**Density of states near the Fermi level and work function of films with (11-20) faces**

Each row is one of 11 films with (11-20) faces, with its calculated density of states near the Fermi level and work function. The method was PBEsol, and the program was VASP. All crystal structures had been relaxed with PBE before these calculations.

| crystal | crystal structure | film | DOS within 0.2 eV of the Fermi level (states/eV per atom) | work function (eV) |
|---|---|---|---|---|
| KTiS2(11-20) | R-3m | 5.5 Å | 0.486 | 3.2 |
| NbSiC2(11-20) | P3m1 | 9.7 Å | 0.386 | 3.9 |
| NbN(11-20) | WC type | 10.4 Å | 0.460 | 4.1 |
| VN(11-20) | WC type | 6.9 Å | 0.701 | 4.2 |
| Al2In2CoAu(11-20) | R-3m | 4.2 Å | 0.672 | 4.2 |
| AuPdSn2(11-20) | P-3m1 | 6.3 Å | 0.460 | 4.2 |
| TaVC2(11-20) | R-3m | 4.6 Å | 0.637 | 4.3 |
| MoN(11-20) | WC type | 8.6 Å | 0.635 | 4.4 |
| TaWMo(11-20) | P3m1 | 4.5 Å | 1.218 | 4.6 |
| MoP(11-20) | WC type | 14.6 Å | 0.718 | 4.6 |
| Co2Pt3Ir(11-20) | – | 8 Å, Ir at the surface | 1.354 | 5.3 |

Crystals with a higher density of states near the Fermi level tend to have a larger work function. VN(11-20) breaks the tendency. With 0.701 states/eV per atom, its density of states near the Fermi level is higher than the 0.635 states/eV per atom of MoN(11-20). Its work function of 4.2 eV is smaller than the 4.4 eV of MoN(11-20).